We ran PBEsol calculations in VASP for 19 crystals that contain hafnium, and the table gives their Poisson's ratio and Young's modulus.

<table>
<tr><th>crystal</th><th>Poisson's ratio</th><th>Young's modulus (GPa)</th></tr>
<tr><td>HfBeAg2S4 (I-42m)</td><td>0.4287</td><td>31.6</td></tr>
<tr><td>HfWSi (P3m1)</td><td>0.3973</td><td>103.0</td></tr>
<tr><td>HfTaN (P4/nmm)</td><td>0.3322</td><td>226.2</td></tr>
<tr><td>HfTiW2O8 (Cmmm)</td><td>0.3207</td><td>282.5</td></tr>
<tr><td>HfO2 (fluorite)</td><td>0.3070</td><td>315.3</td></tr>
<tr><td>HfSn3O8 (Immm)</td><td>0.3024</td><td>236.4</td></tr>
<tr><td>HfSnO3 (cubic perovskite)</td><td>0.2929</td><td>226.1</td></tr>
<tr><td>HfSiSn2O8 (Cmm2)</td><td>0.2853</td><td>285.1</td></tr>
<tr><td>Ba2HfO4 (I4/mmm)</td><td>0.2834</td><td>161.8</td></tr>
<tr><td>HfSiGeSnO8 (Cmm2)</td><td>0.2798</td><td>309.0</td></tr>
<tr><td>HfTi2TaN4 (Pmm2)</td><td>0.2729</td><td>413.4</td></tr>
<tr><td>Y2HfTiO7 (Imma)</td><td>0.2722</td><td>260.6</td></tr>
<tr><td>Zr3HfN4 (Pm-3m)</td><td>0.2505</td><td>411.8</td></tr>
<tr><td>Hf2Al3Rh (R-3m)</td><td>0.2499</td><td>227.8</td></tr>
<tr><td>BaSrHfGeO6 (F-43m)</td><td>0.2494</td><td>270.0</td></tr>
<tr><td>Hf2TiN3 (I4/mmm)</td><td>0.2475</td><td>432.1</td></tr>
<tr><td>Hf3CN2 (P6_322)</td><td>0.2381</td><td>426.5</td></tr>
<tr><td>HfTi3N4 (Pm-3m)</td><td>0.2324</td><td>471.0</td></tr>
<tr><td>HfTi2C3 (Immm)</td><td>0.2140</td><td>443.3</td></tr>
</table>

The highest Poisson's ratio in the table belongs to HfBeAg2S4, at 0.4287. At the other end is HfTi2C3, with 0.2140. There is a tendency for the Young's modulus to be lower in crystals whose Poisson's ratio is higher. Compare HfO2 with Hf2Al3Rh. With 0.3070, HfO2 has a higher Poisson's ratio than Hf2Al3Rh (0.2499), and still its Young's modulus of 315.3 GPa is higher than that of Hf2Al3Rh, which is 227.8 GPa.